## Crystals that contain manganese and their formation energy and elastic constant C11

Calculations with SevenNet-l3i5 in SevenNet 0.13.0 gave the formation energy and elastic constant C11 of 9 crystals that contain manganese. The table shows the results.

| crystal | structure | formation energy (eV/atom) | C11 (GPa) |
|---|---|---|---|
| NbMnTlCo | F-43m | 0.2486 | 172.19 |
| MnFe2 | CdI2 type | 0.0194 | 334.15 |
| Mn2Co4HgGe | R-3m | 0.0089 | 288.17 |
| MnNi3N | P4/mmm | -0.0526 | 269.15 |
| Mn2Ni4HgGe | R-3m | -0.0911 | 205.94 |
| Mn2HgTe2Se | P3m1 | -0.2035 | 58.12 |
| MnPtSb | half-Heusler | -0.3953 | 124.66 |
| MnCd2SeS2 | P3m1 | -0.5837 | 74.32 |
| Sc2MnFeSi2 | P-4m2 | -0.6259 | 117.36 |

The lowest formation energy belongs to Sc2MnFeSi2 (-0.6259 eV/atom). The highest belongs to NbMnTlCo (0.2486 eV/atom). There is a trend between the elastic constant C11 and the formation energy. Crystals with a higher elastic constant C11 mostly show a higher formation energy. Mn2Co4HgGe and NbMnTlCo break the pattern. The elastic constant C11 is 288.17 GPa for Mn2Co4HgGe and 172.19 GPa for NbMnTlCo. The formation energy is 0.0089 eV/atom for Mn2Co4HgGe and 0.2486 eV/atom for NbMnTlCo, so that of Mn2Co4HgGe is lower.